### Calculated change in volume per atom and distance to the site's neighbours across palladium-doped crystals

Using PBE in Quantum ESPRESSO 7.5, we calculated the change in volume per atom and distance to the site's neighbours of 14 palladium-doped crystals, and the results are listed below.

```
crystal,crystal structure,defect,change in volume (%),mean distance to neighbours (Å)
MgAu,CsCl type,"Pd-doped, cell of 32 atoms",-0.735,2.8285
Au,fcc,"Pd-doped, cell of 27 atoms",-0.584,2.9163
CoSi2,fluorite,"Pd-doped, cell of 24 atoms",2.810,2.4678
Li2AuGe,F-43m,"Pd-doped, cell of 32 atoms",-0.888,2.6444
Ag,fcc,"Pd-doped, cell of 27 atoms",-0.686,2.9133
Ir,fcc,"Pd-doped, cell of 27 atoms",0.194,2.7595
Pt,fcc,"Pd-doped, cell of 27 atoms",-0.098,2.7981
Ni7Pt,Fm-3m,"Pd-doped, cell of 32 atoms",1.158,2.5991
RbKPt4Se6,R3m,"Pd-doped, cell of 24 atoms",-0.040,2.5558
NiSi2,fluorite,"Pd-doped, cell of 24 atoms",2.943,2.4639
Ti3Ir,Pm-3n,"Pd-doped, cell of 32 atoms",0.366,2.8374
PtRu2,Immm,"Pd-doped, cell of 27 atoms",0.316,2.7616
FeRu2Si,Heusler,"Pd-doped, cell of 32 atoms",0.675,2.6061
K2NiAs2,C2/c,"Pd-doped, cell of 30 atoms",1.278,2.5354
```

At the top end of the distance to the site's neighbours range sits Pd-doped Au with 2.9163 Å, and at the bottom end sits Pd-doped NiSi2 with 2.4639 Å. In most cases, the crystals with a larger distance to the site's neighbours show a smaller change in volume per atom. Exceptions exist. For Pd-doped Ti3Ir, the distance to the site's neighbours is 2.8374 Å and the change in volume per atom 0.366 %, for Pd-doped Li2AuGe they are 2.6444 Å and -0.888 %, so the distance to the site's neighbours of Pd-doped Ti3Ir is larger while its change in volume per atom is larger. Of the crystals listed, 3 contain silicon. Their mean distance to the site's neighbours is 2.5126 Å, while the others have a mean of 2.7409 Å.